For 11 crystals that contain selenium, the band gaps listed here were obtained from calculations with SG4, carried out in VASP 6.6.1. The crystal structures had previously been relaxed with r2SCAN+D3(BJ), and these calculations were made on the relaxed structures. Unlike the other columns, the mean atomic mass requires no calculation, being fixed by the formula.

```
crystal        structure  band gap (eV)  mean atomic mass (u)
Pt8Te3Se5             Cm            0.0                   146
Pt8TeSe7             R3m            0.0                   140
ZrSn2Se2S4          C2/m            0.2                    68
H2Se6C7              P-1            0.8                    37
Se2C                Pbcn            2.1                    57
SnH20Se2C8Cl4     P2_1/c            2.7                    15
TiSn2Se2S4          C2/m            0.0                    63
HfSn2Se2S4          C2/m            0.3                    78
PtSe                R-3m            0.0                   137
PtSn2Se2S4          C2/m            0.5                    80
Pt8Te7Se             R3m            0.0                   158
```

- Taken as a whole, the table shows a lower mean atomic mass for crystals whose band gap is larger.
- An exception is found in PtSn2Se2S4 and TiSn2Se2S4. The band gap of PtSn2Se2S4 is larger (0.5 eV against 0.0 eV), but its mean atomic mass, at 80 u, is higher than that of TiSn2Se2S4, at 63 u.
- A steady rise in the band gap is seen as one element moves down its group: TiSn2Se2S4 0.0 eV, ZrSn2Se2S4 0.2 eV, HfSn2Se2S4 0.3 eV.

Some of these crystals exist only on paper, and calculations of this type do not indicate whether all of them can be produced.